Listed below are 8 crystals that contain germanium. For each, the volume per atom, band gap and effective electron mass were calculated with rev-vdW-DF2, using VASP.

\begin{tabular}{lrrr}
\hline
crystal & volume per atom (Å³) & band gap (eV) & electron mass (mₑ) \\
\hline
MgTi2GeO6 (R3) & 11.06 & 1.645 & 2.6 \\
GeF2 (Pnma) & 15.95 & 4.138 & 1.0 \\
CdGe2Br6 (P-3m1) & 29.41 & 2.132 & 0.3 \\
GeO (P4/nmm) & 14.26 & 1.067 & 0.3 \\
GeSn3O4 (I4mm) & 17.05 & 0.466 & 0.3 \\
Ge6Sn2SeS7 (Cm) & 22.09 & 0.922 & 0.2 \\
YbGePCl (R3m) & 23.87 & 1.139 & 0.4 \\
In2Ge2O5 (P-3m1) & 13.64 & 0.313 & 0.2 \\
\hline
\end{tabular}

Crystals with a larger effective electron mass mostly have a larger band gap as well. This is a tendency, and exceptions occur. Against the trend, the band gap of YbGePCl is smaller than that of CdGe2Br6, at 1.139 eV against 2.132 eV. This holds although the effective electron mass of YbGePCl is larger, at 0.4 mₑ against 0.3 mₑ.